We calculated the volume per atom, Fermi velocity and lattice parameter c of 6 crystals of space group P4/mmm that contain carbon. The method was revTPSS. The calculations ran in VASP 6.6.1.

```
crystal  volume per atom (Å³)  mean Fermi velocity (×10⁵ m/s)   c (Å)
NbVC2                   10.14                           5.181  4.3183
ZrTiCN                  11.32                           6.271  4.4352
ZrNbC2                  11.97                           6.748  4.5576
HfNbC2                  11.69                           7.094  4.5253
TaNbC2                  11.09                           8.670  4.4540
Hf2CN                   11.90                           9.129  4.5638
```

- The lattice parameter c and the volume per atom tend to rise together. There may be exceptions.
- Compare TaNbC2 with ZrTiCN. TaNbC2 has a lattice parameter c of 4.4540 Å, ZrTiCN one of 4.4352 Å. Still, TaNbC2 has a smaller volume per atom, with 11.09 Å³ against 11.32 Å³.
- No crystal in the table has a lattice parameter c above that of Hf2CN, which is 4.5638 Å. No crystal has one below that of NbVC2, which is 4.3183 Å.